Maximum atomic spin moment and gap between filled and empty levels calculated for point defects in crystals that contain nitrogen

The following table reports calculated maximum atomic spin moment and gap between filled and empty levels for 14 point defects in crystals that contain nitrogen, obtained with PBE0 in VASP 6.6.1. Structural relaxation had been carried out separately with r2SCAN before the properties were computed.

```
crystal   crystal structure                                      defect  max. spin moment of an atom (μB)  gap between filled and empty levels (eV)
GaAlN2                 P3m1                  Mn-doped, cell of 48 atoms                              3.68                                       2.0
Li2MnN2               P-3m1                Mn vacancy, cell of 44 atoms                              3.15                                       1.1
Si3Ge3N8                 Cc  Ge vacancy (site 1 of 3), cell of 27 atoms                              0.70                                       2.3
Si5GeN8                  Pm  Si vacancy (site 4 of 5), cell of 27 atoms                              0.63                                       2.0
AlIn2N3                P3m1  In vacancy (site 1 of 2), cell of 23 atoms                              0.58                                       1.4
BN                 wurtzite                 B vacancy, cell of 47 atoms                              0.48                                       2.8
AlN                wurtzite                Al vacancy, cell of 35 atoms                              0.47                                       1.7
MgSiN2                I-42d            N interstitial, cell of 33 atoms                              0.46                                       3.1
ScAl2N3              P6_3mc                                     4.17% C                              0.35                                       2.6
AlBN2                  P3m1   N vacancy (next to 1 B), cell of 35 atoms                              0.28                                       2.4
InAlN2                  R3m                   C-doped, cell of 28 atoms                              0.27                                       0.0
Sc4InN5                R-3m  Sc vacancy (site 2 of 2), cell of 29 atoms                              0.26                                       0.0
NaSi2N3              Cmc2_1   N vacancy (5-fold site), cell of 35 atoms                              0.19                                       2.4
Ga5InN6                P3m1   N vacancy (site 5 of 6), cell of 47 atoms                              0.11                                       0.2
```

The gap between filled and empty levels does not follow the maximum atomic spin moment in any clear way across the table.